# Iron vacancies: calculated defect formation energy and density of states near the Fermi level

The defect formation energy and density of states near the Fermi level of 10 iron vacancies were determined by r2SCAN calculations in VASP and are presented below.

\begin{tabular}{lrrrr}
\hline
crystal & crystal structure & defect & defect formation energy (eV) & DOS within 0.4 eV of the Fermi level (states/eV per atom) \\
\hline
FePdSi4 & R-3m & Fe vacancy, cell of 23 atoms & 1.32 & 0.34 \\
Fe3Ni & Cu3Au type & Fe vacancy, cell of 31 atoms & 1.46 & 0.84 \\
LaFeSi & P4/nmm & Fe vacancy, cell of 23 atoms & 1.01 & 0.82 \\
Fe & bcc & Fe vacancy, cell of 31 atoms & 1.98 & 0.75 \\
Cr2FeS4 & spinel & Fe vacancy, cell of 27 atoms & 1.04 & 0.23 \\
Fe2B & I4/mcm & Fe vacancy, cell of 23 atoms & 1.82 & 0.45 \\
Fe7Pt & Im-3m & Fe vacancy (next to 8 Fe), cell of 31 atoms & 1.73 & 0.52 \\
FeTe2 & Pnnm & Fe vacancy, cell of 23 atoms & 0.97 & 0.37 \\
Al3Fe5 & Im-3m & Fe vacancy (next to 8 Fe), cell of 31 atoms & 1.49 & 0.76 \\
ZrFe4P2 & P4\_2/mnm & Fe vacancy, cell of 27 atoms & 1.07 & 0.58 \\
\hline
\end{tabular}

Of all entries, the Fe vacancy in Fe shows the highest defect formation energy, 1.98 eV, whereas the defect formation energy of the Fe vacancy in FeTe2, 0.97 eV, is the lowest. The density of states near the Fermi level and the defect formation energy do not appear to be correlated in any systematic way for these crystals. A similar density of states near the Fermi level does not imply a similar defect formation energy, as the case of the Fe vacancy in Fe (0.75 states/eV per atom, 1.98 eV) and the Fe vacancy in Al3Fe5 (0.76 states/eV per atom, 1.49 eV) shows.

All defects are neutral, and their energies refer to the exchange of atoms with the pure elements.